Density of states near the Fermi level and work function for films that contain silicon

The table below gives the density of states near the Fermi level and work function of 17 films that contain silicon, which I calculated with r2SCAN in GPAW. Before these calculations, I relaxed all structures with PBE.

```json
[
  {"crystal": "NiRuSi4(100)", "crystal structure": "C2/m", "film": "18.8 Å", "DOS within 0.2 eV of the Fermi level (states/eV per atom)": 0.30, "work function (eV)": 5.133},
  {"crystal": "Pt2Si(101)", "crystal structure": "I4/mmm", "film": "9.9 Å", "DOS within 0.2 eV of the Fermi level (states/eV per atom)": 0.30, "work function (eV)": 4.966},
  {"crystal": "Ni2RuSi6(100)", "crystal structure": "I4/mmm", "film": "7.8 Å", "DOS within 0.2 eV of the Fermi level (states/eV per atom)": 0.40, "work function (eV)": 4.845},
  {"crystal": "SiC(001)", "crystal structure": "rock salt", "film": "8.1 Å", "DOS within 0.2 eV of the Fermi level (states/eV per atom)": 0.27, "work function (eV)": 4.724},
  {"crystal": "Si4GePb(11-20)", "crystal structure": "P3m1", "film": "4.1 Å", "DOS within 0.2 eV of the Fermi level (states/eV per atom)": 0.51, "work function (eV)": 4.689},
  {"crystal": "TiSi(110)", "crystal structure": "rock salt", "film": "9.0 Å", "DOS within 0.2 eV of the Fermi level (states/eV per atom)": 0.60, "work function (eV)": 4.593},
  {"crystal": "VReSi4(100)", "crystal structure": "C2/m", "film": "15.4 Å", "DOS within 0.2 eV of the Fermi level (states/eV per atom)": 0.36, "work function (eV)": 4.589},
  {"crystal": "Pd2SiGe(100)", "crystal structure": "Pmn2_1", "film": "6.9 Å", "DOS within 0.2 eV of the Fermi level (states/eV per atom)": 0.34, "work function (eV)": 4.576},
  {"crystal": "HfSi(110)", "crystal structure": "NiAs type", "film": "9.7 Å", "DOS within 0.2 eV of the Fermi level (states/eV per atom)": 0.26, "work function (eV)": 4.567},
  {"crystal": "Ni2SiGe(010)", "crystal structure": "Pmc2_1", "film": "11.5 Å", "DOS within 0.2 eV of the Fermi level (states/eV per atom)": 0.48, "work function (eV)": 4.385},
  {"crystal": "NbWSi4(010)", "crystal structure": "–", "film": "12 Å, Si at the surface", "DOS within 0.2 eV of the Fermi level (states/eV per atom)": 0.38, "work function (eV)": 4.365},
  {"crystal": "W3SiGe5(010)", "crystal structure": "Fmm2", "film": "21.2 Å", "DOS within 0.2 eV of the Fermi level (states/eV per atom)": 0.44, "work function (eV)": 4.358},
  {"crystal": "MoSiGe(001)", "crystal structure": "Cmcm", "film": "11.6 Å", "DOS within 0.2 eV of the Fermi level (states/eV per atom)": 0.49, "work function (eV)": 4.223},
  {"crystal": "CaAl2Si2(11-20)", "crystal structure": "P-3m1", "film": "6.2 Å", "DOS within 0.2 eV of the Fermi level (states/eV per atom)": 0.18, "work function (eV)": 4.200},
  {"crystal": "Ta2Si(101)", "crystal structure": "I4/mcm", "film": "3.9 Å", "DOS within 0.2 eV of the Fermi level (states/eV per atom)": 0.76, "work function (eV)": 4.133},
  {"crystal": "LaRuSi3(100)", "crystal structure": "I4mm", "film": "8.5 Å", "DOS within 0.2 eV of the Fermi level (states/eV per atom)": 0.42, "work function (eV)": 3.970},
  {"crystal": "Si2SeO3(100)", "crystal structure": "–", "film": "8 Å, Se at the surface", "DOS within 0.2 eV of the Fermi level (states/eV per atom)": 0.08, "work function (eV)": 3.584}
]
```

The work function ranges from 3.584 eV for Si2SeO3(100) to 5.133 eV for NiRuSi4(100). For these crystals, density of states near the Fermi level and work function appear unrelated. Among the 3 entries that contain nickel, the work function averages 4.788 eV. The remaining crystals average 4.396 eV.